Minimum direct gap, electron affinity and ionisation energy of films that contain silicon

We collect here the minimum direct gap, electron affinity and ionisation energy of 8 films that contain silicon. PBE0@PBE calculations in GPAW provide every value. The structures we use had previously been relaxed with a different method, PBE.

\begin{tabular}{lrrrrr}
\hline
crystal & crystal structure & film & minimum direct gap (eV) & electron affinity (eV) & ionisation energy (eV) \\
\hline
SiSnC2(11-20) & P3m1 & 8.4 Å & 1.68 & 4.005 & 5.7 \\
Si3Ge(11-20) & P3m1 & 11.7 Å, H-capped & 2.82 & 2.859 & 5.2 \\
Si2GeN4(010) & P2\_1/m & 7.5 Å & 2.94 & 4.146 & 7.1 \\
SiGe(11-20) & wurtzite & 9.9 Å, H-capped & 3.02 & 2.700 & 5.3 \\
MgSiN2(11-20) & P3m1 & 9.3 Å & 3.73 & 2.302 & 6.0 \\
SiC(10-10) & P6\_3mc & 5.4 Å, H-capped & 4.88 & 1.212 & 6.1 \\
Si2CN4(100) & Aea2 & 8.3 Å & 5.85 & 2.006 & 7.8 \\
Y2Si2O7(110) & C2/m & 16.3 Å & 6.66 & 1.373 & 8.0 \\
\hline
\end{tabular}

Of all entries, Y2Si2O7(110) shows the largest minimum direct gap (6.66 eV), while SiSnC2(11-20) shows the smallest (1.68 eV). On the whole, the electron affinity falls as the minimum direct gap rises: where the minimum direct gap is larger, the electron affinity is mostly smaller. One exception involves Si2GeN4(010) and SiSnC2(11-20). Although Si2GeN4(010) has the larger minimum direct gap, with 2.94 eV against 1.68 eV, its electron affinity of 4.146 eV is larger than that of SiSnC2(11-20), 4.005 eV. Of the crystals in the table, 3 contain germanium. Their mean minimum direct gap is 2.93 eV, against 4.56 eV for the remainder.